## Calculated mean nearest-neighbour distance and surface energy of films that contain mercury

For 13 films that contain mercury, the mean nearest-neighbour distance and surface energy have been calculated with Stillinger-Weber, using LAMMPS. The results are collected in the table below.

| crystal | crystal structure | film | mean nearest-neighbour distance (Å) | surface energy (J/m²) |
|---|---|---|---|---|
| CdHg2Te3(010) | Imm2 | 20.8 Å | 2.80 | 0.421 |
| HgTe(110) | zinc blende | 11.5 Å | 2.80 | 0.422 |
| ZnHg2Te3(010) | Imm2 | 6.7 Å | 2.70 | 0.437 |
| Hg4TeSeS2(010) | Cm | 10.8 Å | 2.58 | 0.522 |
| HgSe(110) | zinc blende | 10.9 Å | 2.63 | 0.532 |
| ZnCdHg4Se6(010) | Cm | 19.2 Å | 2.56 | 0.541 |
| HgZnTe2(110) | I-42d | 11.1 Å | 2.68 | 0.560 |
| HgS(110) | zinc blende | 18.7 Å | 2.54 | 0.662 |
| Zn5HgTe6(010) | Cm | 19.5 Å | 2.65 | 0.704 |
| CdHg4S5(100) | Imm2 | 8.3 Å | 2.53 | 0.713 |
| ZnHg4S5(11-20) | R3m | 8.3 Å | 2.47 | 0.730 |
| ZnHgS2(11-20) | R3m | 7.9 Å | 2.39 | 0.869 |
| ZnCdHgS3(11-20) | P3m1 | 8.2 Å | 2.43 | 0.877 |

The table shows a tendency for the mean nearest-neighbour distance to decrease as the surface energy increases, though not without exceptions. HgZnTe2(110) and Hg4TeSeS2(010) form an exception: the higher surface energy belongs to HgZnTe2(110) (0.560 J/m², compared with 0.522 J/m²), whereas its mean nearest-neighbour distance (2.68 Å) is larger than that of Hg4TeSeS2(010) (2.58 Å).